Point defects in crystals that contain tin: maximum shift of a host atom and defect formation energy

This report covers 17 point defects in crystals that contain tin. Their maximum shift of a host atom and defect formation energy were obtained from PBEsol calculations carried out with GPAW 26.7.0.

```
crystal     crystal structure                                                                     defect  max. shift of a host atom (Å)  defect formation energy (eV)
Sn2SeS3                  Imm2                                         S-on-Se antisite, cell of 24 atoms                           0.03                        -0.170
Si3Ge3Sn2                P3m1                         Si-on-Ge antisite (next to 4 Sn), cell of 32 atoms                           0.04                         0.137
Cu2ZnSnS4               I-42m                                               Cu vacancy, cell of 31 atoms                           0.07                         0.790
Si4SnC5                   R3m                                  C vacancy (site 4 of 5), cell of 39 atoms                           0.12                        -0.060
Si3Ge4Sn                 Pmm2                         Sn-on-Ge antisite (next to 4 Si), cell of 32 atoms                           0.13                         0.268
Si3Ge2Sn                 P3m1                                        Ge-on-Sn antisite, cell of 24 atoms                           0.14                        -0.318
Si5Ge5Sn2                  Cm                          Si-on-Sn antisite (site 2 of 2), cell of 36 atoms                           0.18                        -0.347
Si3Sn                   P-3m1                                        Si-on-Sn antisite, cell of 32 atoms                           0.19                        -0.567
Hf2Sn2SeS7                 Cm                           Se-on-S antisite (site 1 of 5), cell of 24 atoms                           0.21                         0.386
YAuSn            half-Heusler                                               Au vacancy, cell of 23 atoms                           0.24                         1.920
Si2Ge2SnC                P3m1                                               Sn vacancy, cell of 23 atoms                           0.45                         3.819
Si4Ge5Sn                  I-4                                           H interstitial, cell of 41 atoms                           0.50                         1.230
Si5Sn2C                  Cmm2                                 Si vacancy (site 1 of 3), cell of 31 atoms                           0.56                         0.805
SnC                     I-4m2  H interstitial, −1.5% biaxial strain in the (001) plane, cell of 33 atoms                           0.59                         1.880
Sn4Se3S5                   Cm                                  S vacancy (site 2 of 3), cell of 23 atoms                           0.61                         1.570
Si5Sn                  P2_1/m                                               Sn vacancy, cell of 23 atoms                           0.69                         3.067
Si6GeSn                    Pm                                 Si vacancy (site 2 of 6), cell of 31 atoms                           0.91                         1.892
```

There is a tendency in the table: a higher defect formation energy mostly comes with a larger maximum shift of a host atom. The tendency does not hold for the Si-on-Ge antisite in Si3Ge3Sn2 and the Si-on-Sn antisite in Si3Sn. The defect formation energy of the Si-on-Ge antisite in Si3Ge3Sn2 is higher, 0.137 eV compared with -0.567 eV, but its maximum shift of a host atom, 0.04 Å, is smaller than that of the Si-on-Sn antisite in Si3Sn, 0.19 Å. The Au vacancy in YAuSn and the Si vacancy in Si6GeSn have almost the same defect formation energy, 1.920 eV and 1.892 eV, but their maximum shift of a host atom differs clearly, 0.24 Å against 0.91 Å. Sorted from the largest maximum shift of a host atom to the smallest maximum shift of a host atom, the list starts with the Si vacancy in Si6GeSn at 0.91 Å and ends with the S-on-Se antisite in Sn2SeS3 at 0.03 Å.

We treat the defects as neutral, and the defect energies assume that atoms are exchanged with the pure elements.